### Crystals of three elements and their minimum direct gaps

The table holds calculated minimum direct gaps. It covers 10 crystals of three elements. The calculations used HSE06@PBE in GPAW. Before these calculations, the structures were relaxed with PBEsol. Unlike the other columns, the mean atomic mass follows from the formula.

```
crystal          structure  mean atomic mass (u)  minimum direct gap (eV)
LuAlO3                 R3c                 49.99                    7.059
YTlBr4                Cmmm                102.15                    3.930
Sr6GaN5           P6_3/mcm                 55.46                    1.256
Na3LiS4              P-6m2                 25.52                    2.203
CsRbH2              P4/mmm                 55.10                    3.856
Hf2In2O7              C2/m                 63.51                    4.253
LaYTe3                P3m1                122.12                    1.673
BaLiH3    cubic perovskite                 29.46                    3.614
Ag3PS4              Pmn2_1                 60.35                    2.244
NaNbN2                R-3m                 35.98                    2.637
```

The mean atomic mass does not predict the minimum direct gap here. No clear tendency is visible. Of all entries, LuAlO3 has the largest minimum direct gap: 7.059 eV. At the other end is Sr6GaN5, with 1.256 eV. The mean atomic mass is almost equal for Sr6GaN5 (55.46 u) and CsRbH2 (55.10 u). The minimum direct gap is not: 1.256 eV against 3.856 eV.